**Table of elastic constant C11, maximum zone-centre phonon frequency without LO shift and bulk modulus for crystals of four elements**

Here we collect 12 crystals of four elements and list their elastic constant C11, maximum zone-centre phonon frequency without LO shift and bulk modulus. All values were calculated with MACE-MPA-0, using MACE.

| crystal | structure | C11 (GPa) | max. phonon at Γ, no LO shift (cm⁻¹) | bulk modulus (GPa) |
|---|---|---|---|---|
| Al6As3P2N | P31m | 126 | 530.5 | 86.39 |
| BaSrTa2O6 | P4/mmm | 322 | 568.0 | 171.17 |
| HfNbV2N4 | P4/mmm | 417 | 535.7 | 242.69 |
| NbCr2WN2 | P4/nmm | 447 | 559.7 | 272.90 |
| TiNi3Ru3Mo | P4mm | 303 | 200.9 | 216.98 |
| MnFeNi3Pt3 | P4mm | 300 | 243.1 | 209.66 |
| SrCdSn2O6 | R3 | 216 | 584.3 | 115.21 |
| K3Ta2NbO9 | P4/mmm | 362 | 793.3 | 169.58 |
| Cd2BiAsTe6 | P31m | 41 | 189.0 | 23.52 |
| GaInSbN | R3m | 80 | 464.8 | 55.09 |
| La2ScTiO6 | Fm-3m | 318 | 744.9 | 179.43 |
| MgTi4ZnS8 | F-43m | 111 | 374.1 | 85.51 |

If we sort the table by bulk modulus, NbCr2WN2 comes out on top with 272.90 GPa and Cd2BiAsTe6 at the bottom with 23.52 GPa. A higher bulk modulus usually goes with a higher elastic constant C11 in this table. This is a tendency, and it has exceptions. TiNi3Ru3Mo and K3Ta2NbO9 run against this: TiNi3Ru3Mo has the higher bulk modulus (216.98 GPa against 169.58 GPa), yet its elastic constant C11 is lower (303 GPa against 362 GPa). The 3 crystals that contain niobium have a mean bulk modulus of 228.39 GPa. For the others the mean is 127.00 GPa.